In this table you will find 7 crystals of four elements. I computed their effective electron mass, effective hole mass and band gap with vdW-DF-cx, running SIESTA 5.4.2. The geometries used here come from an earlier relaxation with rVV10, which is a different method. The column with the mean atomic mass needs no calculation, since the formula already fixes it.

| crystal | electron mass (mₑ) | hole mass (mₑ) | mean atomic mass (u) | band gap (eV) |
|---|---|---|---|---|
| GeBi2Te2S2 (R3m) | 0.2 | 0.431 | 115.7 | 0.5 |
| GeBi2Sb2S7 (P3m1) | 0.2 | 0.385 | 79.9 | 0.5 |
| GeAs2Te2S2 (R3m) | 0.1 | 0.512 | 77.4 | 0.3 |
| NbPb2SbO6 (Pmm2) | 0.5 | 1.338 | 72.5 | 0.7 |
| Sc2GeTe2S2 (R3m) | 0.5 | 0.285 | 68.8 | 0.4 |
| In3GeSbS7 (P3m1) | 0.4 | 0.752 | 63.6 | 0.5 |
| Y3GeSbS7 (P3m1) | 0.4 | 1.175 | 57.1 | 1.1 |

If I compare two crystals from the table, the one with the larger effective hole mass more often than not has the larger band gap. Compare GeAs2Te2S2 and GeBi2Sb2S7. The effective hole mass is 0.512 mₑ for GeAs2Te2S2 and 0.385 mₑ for GeBi2Sb2S7, the band gap 0.3 eV and 0.5 eV. Here the crystal with the larger effective hole mass has the smaller band gap, contrary to the trend.

At one end of the range in effective hole mass stands NbPb2SbO6 with 1.338 mₑ, at the other Sc2GeTe2S2 with 0.285 mₑ. Of the crystals in the table, 3 contain tellurium. Their mean effective hole mass is 0.409 mₑ, against 0.913 mₑ for the remaining ones.